## Outward shift of the neighbours and defect formation energy across point defects in crystals that contain scandium

The table below lists outward shift of the neighbours and defect formation energy for 19 point defects in crystals that contain scandium. All values were calculated with PET-OMat-S in UPET.

| crystal | crystal structure | defect | mean outward shift of neighbours (Å) | defect formation energy (eV) |
|---|---|---|---|---|
| ScTaPb2O6 | Amm2 | Ta-on-Pb antisite, cell of 30 atoms | -0.20 | 0.976 |
| ScGaIn2O6 | R3 | Ga-on-In antisite (site 2 of 2), cell of 40 atoms | -0.12 | -0.258 |
| Sc3AuRu2 | P4/mmm | Sc vacancy (13-fold site), cell of 23 atoms | -0.03 | 3.432 |
| Sc2MnPt9 | P4/mmm | Pt vacancy (site 4 of 4), cell of 23 atoms | -0.03 | 1.579 |
| ScAs | rock salt | Sc vacancy, cell of 31 atoms | -0.01 | 4.978 |
| ScAl2InN4 | I-4 | N vacancy, cell of 31 atoms | 0.00 | 2.853 |
| Sc2InNi2 | P4/mbm | Sc-on-In antisite, cell of 30 atoms | 0.02 | 0.403 |
| Sc4Al3GaN8 | Pm | N vacancy (next to 2 Ga and 4 Sc), cell of 31 atoms | 0.02 | 3.071 |
| ScAlInN3 | P3m1 | In-on-Sc antisite, cell of 24 atoms | 0.05 | 4.751 |
| ScNbO4 | P2/c | Sc-on-Nb antisite, cell of 24 atoms | 0.08 | 2.823 |
| ScZrCu2 | P4/mmm | Sc vacancy, cell of 31 atoms | 0.12 | 2.188 |
| Y2Sc3InN6 | Cm | Y vacancy (site 1 of 2), cell of 23 atoms | 0.13 | 8.323 |
| Sc2AlInN4 | Pmm2 | In-on-Al antisite, −1.6% biaxial strain in the (001) plane, cell of 32 atoms | 0.13 | 2.903 |
| Sc3AlInN5 | R3m | Sc vacancy (site 3 of 3), cell of 29 atoms | 0.14 | 8.703 |
| Sc6InN7 | Immm | Sc vacancy (site 3 of 3), cell of 27 atoms | 0.15 | 8.900 |
| ScInN2 | R-3m | Sc vacancy, −2% biaxial strain in the (0001) plane, cell of 27 atoms | 0.16 | 8.197 |
| KMgScN2 | P-4m2 | Mg vacancy, cell of 39 atoms | 0.16 | 4.152 |
| ScCuTeO | Pmm2 | Sc vacancy, cell of 31 atoms | 0.19 | 5.170 |
| YSc2Al2N5 | C2/m | Al vacancy, cell of 29 atoms | 0.21 | 7.015 |

Crystals with a higher defect formation energy mostly have a larger outward shift of the neighbours as well. It is a tendency, not a strict rule. Against this, the Sc vacancy in ScAs has a higher defect formation energy than the Sc vacancy in ScZrCu2 (4.978 eV against 2.188 eV). Its outward shift of the neighbours, -0.01 Å, is smaller than that of the Sc vacancy in ScZrCu2, 0.12 Å. The Sc vacancy in Sc3AuRu2 and the Sc-on-In antisite in Sc2InNi2 form a further exception. The Sc vacancy in Sc3AuRu2 has 3.432 eV for its defect formation energy and the Sc-on-In antisite in Sc2InNi2 has 0.403 eV, so the defect formation energy of the Sc vacancy in Sc3AuRu2 is higher. Even so, the Sc vacancy in Sc3AuRu2 has an outward shift of the neighbours of -0.03 Å, which is smaller than the 0.02 Å of the Sc-on-In antisite in Sc2InNi2. For outward shift of the neighbours, the Al vacancy in YSc2Al2N5 is at the top with 0.21 Å. The Ta-on-Pb antisite in ScTaPb2O6 is at the bottom with -0.20 Å.